Band gap, effective hole mass and mean nearest-neighbour distance of crystals of space group Cm

Here we have 7 crystals of space group Cm, and for each one the band gap, effective hole mass and mean nearest-neighbour distance were calculated with r2SCAN, using the unnamed plane-wave code.

| crystal | band gap (eV) | hole mass (mₑ) | mean nearest-neighbour distance (Å) |
|---|---|---|---|
| AlInBAs3 | 0.64 | 0.16 | 2.251 |
| Al3Ga5As4P4 | 1.68 | 0.22 | 2.387 |
| AlGa3Hg2Se4 | 1.78 | 0.44 | 2.701 |
| Y2ScInN4 | 1.36 | 0.62 | 2.312 |
| Cd2PbTe2Se | 1.19 | 0.62 | 2.795 |
| ScAl3Ga2N6 | 3.55 | 1.55 | 1.917 |
| Sc2Zn2GaInO8 | 2.28 | 1.97 | 1.996 |

Looking across the table, a larger effective hole mass tends to come with a larger band gap. Compare Cd2PbTe2Se with Al3Ga5As4P4. The effective hole mass is larger for Cd2PbTe2Se (0.62 mₑ against 0.22 mₑ), but the band gap of Cd2PbTe2Se is smaller (1.19 eV against 1.68 eV). The 3 crystals that contain scandium have a mean effective hole mass of 1.38 mₑ, while the others average 0.36 mₑ.